The table below lists the density of states near the Fermi level, density and formation energy of 8 crystals that contain fluorine, calculated with PBE in the unnamed plane-wave code.

```
crystal              DOS within 0.2 eV of the Fermi level (states/eV per atom)  density (g/cm³)  formation energy (eV/atom)
K2AuF4 (C2/m)                                                            0.498             4.50                      -1.908
Cu2AgF4 (Cmmm)                                                           0.511             4.94                      -1.145
Rb2IrF6 (P-3m1)                                                          0.806             4.97                      -2.193
InHF (half-Heusler)                                                      0.562             5.09                      -0.659
Rb2RuF6 (P-3m1)                                                          0.739             4.04                      -2.336
PdPtF6 (R-3)                                                             1.181             5.99                      -1.221
HfGaAs2F (P-6m2)                                                         0.124             6.53                      -0.890
YHF (half-Heusler)                                                       0.426             4.54                      -1.936
```

The lowest density is obtained for Rb2RuF6 (4.04 g/cm³) and the highest density for HfGaAs2F (6.53 g/cm³). A higher density mostly goes together with a higher formation energy in this table. A counterexample is given by Rb2IrF6 and K2AuF4. Although Rb2IrF6 has the higher density (4.97 g/cm³ against 4.50 g/cm³), a lower formation energy is obtained for it (-2.193 eV/atom against -1.908 eV/atom).